## Computed distance to the site's neighbours and change in volume per atom of selected point defects in crystals that contain oxygen

The distance to the site's neighbours and change in volume per atom of 7 point defects in crystals that contain oxygen were obtained from rigid-ion Morse calculations performed with LAMMPS 22 Jul 2025 and are collected in the table.

| crystal | crystal structure | defect | mean distance to neighbours (Å) | change in volume (%) |
|---|---|---|---|---|
| Si3SnO8 | C2 | Ge-doped, cell of 24 atoms | 1.7145 | 8.200 |
| GeO2 | Pbcn | Si-doped, cell of 24 atoms | 1.8726 | -1.187 |
| SrTiO3 | cubic perovskite | Si-doped, cell of 40 atoms | 1.8740 | -1.714 |
| Mg2SiSnO6 | R3 | Ge-doped, cell of 70 atoms | 1.8883 | 0.505 |
| SnO2 | Pa-3 | Ge-doped, cell of 48 atoms | 1.9567 | -1.282 |
| Mg3Zn5O8 | Amm2 | 20% Ni | 1.9758 | 0.241 |
| MgZnO2 | R3m | Ni-doped, cell of 32 atoms | 1.9786 | 0.119 |

From the values obtained, no clear connection between the change in volume per atom and the distance to the site's neighbours is found. A mean change in volume per atom of 2.474 % is obtained for the 3 crystals that contain tin, compared with -0.635 % for the rest.